# Table of shear modulus, formation energy and Debye temperature for crystals of two elements

In the following table, 11 crystals of two elements are compared by their shear modulus, formation energy and Debye temperature, as calculated with PW91 in VASP.

```
crystal            shear modulus (GPa)  formation energy (eV/atom)  elastic Debye temperature (K)
GeTe (R3m)                          24                     -0.1009                            217
Nb3W (P4/mmm)                       39                     -0.0153                            245
SiGe (NiAs type)                    26                      0.3698                            303
GaRu (CsCl type)                    89                     -0.2607                            409
FeRu (CsCl type)                    92                      0.1924                            429
SiGe (wurtzite)                     53                      0.0488                            441
TiRu (CsCl type)                   106                     -0.7590                            482
AlRu (CsCl type)                   105                     -0.6603                            509
CrSi2 (P6_222)                     153                     -0.3037                            793
SiC (rock salt)                    191                      0.4925                           1121
SiC (zinc blende)                  188                     -0.2813                           1150
```

The highest Debye temperature belongs to SiC (zinc blende) (1150 K), the lowest to GeTe (217 K). There is a general tendency for the Debye temperature to be higher when the shear modulus is higher. Compared with SiGe (NiAs type), Nb3W has a higher shear modulus (39 GPa versus 26 GPa) but a lower Debye temperature (245 K versus 303 K), contrary to the general pattern. The 5 crystals that contain silicon have a mean Debye temperature of 762 K, compared with 382 K for the rest.